We look at the Poisson's ratio, density and Debye temperature of 15 crystals that contain cadmium. The numbers are calculated, not measured. The method is Stillinger-Weber, and the program is LAMMPS. These results do not tell us which crystals can be made. Some of the crystals exist only on paper.

```
crystal       structure  Poisson's ratio  density (g/cm³)  elastic Debye temperature (K)
Cd2HgTe3           P3m1            0.315              6.6                         169.91
ZnCd3Te4          P-43m            0.304              5.8                         195.47
Zn3Cd3Te4Se2         Pm            0.305              5.7                         224.97
CdHgSeS           I-4m2            0.292              6.7                         229.12
Cd2TeS             P3m1            0.272              5.5                         235.40
Cd3HgSe3S           R3m            0.272              6.2                         241.99
Cd4HgSe4S           R3m            0.269              6.1                         243.95
ZnCd6HgSe8           P1            0.272              6.0                         244.62
CdHgS2           P6_3mc            0.286              6.3                         258.04
Cd4TeS3           P-4m2            0.254              5.2                         277.17
Zn5CdTe3S3         P3m1            0.338              5.1                         286.71
Cd3HgS4           P-43m            0.255              5.6                         291.72
Zn2CdSe2S            Cm            0.294              5.1                         296.60
Zn2Cd4Se3S3        P3m1            0.264              5.2                         299.17
Cd6SeS5              Cm            0.228              5.0                         316.34
```

The density is highest for CdHgSeS (6.7 g/cm³). It is lowest for Cd6SeS5 (5.0 g/cm³). Crystals with a higher density mostly have a lower Debye temperature. This is a tendency, not a strict rule. CdHgS2 and Zn3Cd3Te4Se2 do not fit the tendency. CdHgS2 has a higher density (6.3 g/cm³, against 5.7 g/cm³ for Zn3Cd3Te4Se2). Its Debye temperature is higher all the same (258.04 K, against 224.97 K). Consider the 7 crystals that contain mercury. Their density averages 6.2 g/cm³. For all other crystals, the average is 5.3 g/cm³.